This covers 8 crystals of three elements. For each one the table gives minimum optical phonon frequency, formation energy and maximum zone-centre phonon frequency without LO shift, calculated with MACE-MPA-0 in MACE 0.3.16.

```
crystal          structure  min. optical phonon at Γ (cm⁻¹)  formation energy (eV/atom)  max. phonon at Γ, no LO shift (cm⁻¹)
Fe2PtPb              F-43m                            98.51                        0.29                                 149.5
TiCo2Pd               P4mm                           102.58                       -0.16                                 223.8
MnCo2Ge            Heusler                           207.67                       -0.26                                 232.9
TaMnP2               P-3m1                           145.54                       -0.68                                 306.8
Al5CoRu4            P4/mmm                            78.53                       -0.65                                 330.8
LiGa2Ni            Heusler                           151.28                       -0.38                                 381.8
TiMoC                  R3m                           152.87                       -0.46                                 502.0
SrRuO3    cubic perovskite                            81.06                       -1.89                                 568.2
```

Crystals with a higher maximum zone-centre phonon frequency without LO shift mostly have a lower formation energy. It's a tendency, not a rule. The trend breaks for LiGa2Ni and TaMnP2. Their maximum zone-centre phonon frequencies without LO shift are 381.8 cm⁻¹ and 306.8 cm⁻¹, their formation energies -0.38 eV/atom and -0.68 eV/atom. So LiGa2Ni has the higher maximum zone-centre phonon frequency without LO shift but a higher formation energy. Fe2PtPb has the highest formation energy, at 0.29 eV/atom. SrRuO3 has the lowest, at -1.89 eV/atom.